### Volumes per atom in a set of crystals that contain rubidium

Using UPET 0.3.1 at the PET-OMat-S level, I obtained the volumes per atom for 9 crystals that contain rubidium, as tabulated below. The mean atomic mass in the table is not a result of the calculations but follows directly from each formula.

| crystal | structure | mean atomic mass (u) | volume per atom (Å³) |
|---|---|---|---|
| RbMgF3 | P6_3/mmc | 33.4 | 14.7 |
| Rb2CaMgF6 | Fm-3m | 34.9 | 16.0 |
| Rb2ZrF6 | P-3m1 | 41.8 | 18.6 |
| Rb3TiF6 | I4/mmm | 41.8 | 21.2 |
| RbGaS2 | C2/c | 54.8 | 30.5 |
| RbOs2O6 | Fd-3m | 62.4 | 15.0 |
| Rb2HfCl6 | Fm-3m | 62.5 | 31.5 |
| RbIn6Ag4 | P-6m2 | 109.6 | 25.3 |
| RbTl5BrCl5 | Pmmm | 113.7 | 35.9 |

In general, the mean atomic mass is higher where the volume per atom is larger, although the trend is not strict. Compare Rb3TiF6 and RbOs2O6. The volume per atom of Rb3TiF6 is larger (21.2 Å³ against 15.0 Å³), but its mean atomic mass is lower (41.8 u against 62.4 u), contrary to the tendency.